In the table I have put together the net spin moment per atom and volume per atom of 10 crystals that contain manganese. I calculated every value myself in VASP 6.6.1 at the PBE+U level.

| crystal | structure | net moment per atom (μB) | volume per atom (Å³) |
|---|---|---|---|
| Rb3VMn2O6 | P-1 | 0.000 | 18.2 |
| Ba2MnCoO5 | Ima2 | 0.000 | 14.8 |
| CsCaMnF6 | Imma | 0.000 | 18.7 |
| Rb4Mn2NiO6 | C2/m | 0.000 | 19.9 |
| Rb4Mn3O6 | P-1 | 0.000 | 21.0 |
| Na2MnFeO3 | P2_12_12_1 | 0.143 | 14.0 |
| K2Mn3Si5O14 | P-1 | 0.208 | 13.5 |
| Ba3ScMnO6 | C2/c | 0.364 | 15.9 |
| LiMnAsO5 | P-1 | 0.375 | 10.9 |
| Mn3PdO7 | P2_1/m | 0.753 | 11.1 |

There is a rough trend in the table. The crystals with a larger net spin moment per atom usually have a smaller volume per atom. An example that breaks the pattern is Ba3ScMnO6 compared with Na2MnFeO3. Its net spin moment per atom (0.364 μB) is larger than that of Na2MnFeO3 (0.143 μB), and still its volume per atom (15.9 Å³) is larger than the 14.0 Å³ of Na2MnFeO3.